Volume per atom and Fermi velocity in crystals of space group I4/mmm

The table lists volume per atom and Fermi velocity for 16 crystals of space group I4/mmm. All values were calculated with LDA in GPAW.

| crystal | volume per atom (Å³) | mean Fermi velocity (×10⁵ m/s) |
|---|---|---|
| ZrTa2 | 18.6 | 3.6 |
| CuPt2 | 13.5 | 3.6 |
| Rh | 13.6 | 5.4 |
| TaRe2 | 15.2 | 6.6 |
| Ga | 17.2 | 16.6 |
| Pt2Si | 15.0 | 10.7 |
| WMo2 | 15.1 | 7.1 |
| Hf2Hg | 20.4 | 3.6 |
| YC2 | 13.1 | 9.6 |
| CuAu2 | 15.0 | 10.5 |
| HgSe | 22.4 | 7.6 |
| BeAu2 | 13.8 | 11.0 |
| W2Mo | 15.2 | 7.4 |
| Cu | 11.0 | 11.1 |
| Al2Pt | 14.7 | 9.7 |
| VMo2 | 14.1 | 7.0 |

Here the Fermi velocity varies without a clear connection to the volume per atom.